## A table of band gap, density and mean nearest-neighbour distance for crystals with the spinel structure that contain selenium

For 7 crystals with the spinel structure that contain selenium, we calculated the band gap, density and mean nearest-neighbour distance using PBE as implemented in CP2K 2026.2, and the results are collected here. The mean atomic mass is not a calculated result but follows directly from the formula. Calculations with PBE typically underestimate band gaps compared with measurement.

| crystal | band gap (eV) | density (g/cm³) | mean nearest-neighbour distance (Å) | mean atomic mass (u) |
|---|---|---|---|---|
| Lu2CdSe4 | 0.6 | 6.49 | 2.74 | 111.18 |
| Cr2CuSe4 | 0.0 | 5.61 | 2.45 | 69.06 |
| Cr2CdSe4 | 0.5 | 5.45 | 2.58 | 76.04 |
| ZnCr2Se4 | 0.3 | 5.37 | 2.51 | 69.32 |
| Y2ZnSe4 | 0.2 | 4.83 | 2.63 | 79.87 |
| Y2MgSe4 | 1.2 | 4.27 | 2.71 | 74.00 |
| CaY2Se4 | 2.2 | 4.07 | 2.85 | 76.25 |

Crystals with a larger band gap tend to have a larger mean nearest-neighbour distance as well. An exception appears for Cr2CdSe4 and Y2ZnSe4, where Cr2CdSe4 has the larger band gap (0.5 eV against 0.2 eV) but a smaller mean nearest-neighbour distance (2.58 Å against 2.63 Å). In this set, the mean nearest-neighbour distance spans 2.45 Å (Cr2CuSe4) to 2.85 Å (CaY2Se4).